For 8 crystals that contain selenium, we calculated the band gaps with rev-vdW-DF2, using VASP 6.6.1. The results are collected in the table that follows. The atomic positions and cell shapes come from an earlier relaxation with PBE, a different method from the one used for the values themselves. One column is different in kind: the mean atomic mass is simply worked out from the formula of each crystal.

```
crystal     structure  mean atomic mass (u)  band gap (eV)
TaVSe5             Pm                  89.5           0.19
ZrTiSe4        P4/nbm                  75.8           0.00
Hg2SeS           R-3m                 128.1           0.00
Hg2Pb2SeS3        R3m                 123.8           0.42
Pb3TeSe2         Immm                 151.2           0.40
CsTeSeO6         Imma                  48.4           0.00
WSe3           P4/nmm                 105.2           0.00
Pb3TeSe2         C2/c                 151.2           0.49
```

Crystals with a larger band gap tend to have a higher mean atomic mass as well. One exception is TaVSe5. Its band gap of 0.19 eV is larger than the 0.00 eV of Hg2SeS, but its mean atomic mass, at 89.5 u, is lower than that of Hg2SeS, at 128.1 u. If we separate the 3 crystals that contain lead from the rest, the mean band gap comes to 0.44 eV for that group and 0.04 eV for the others.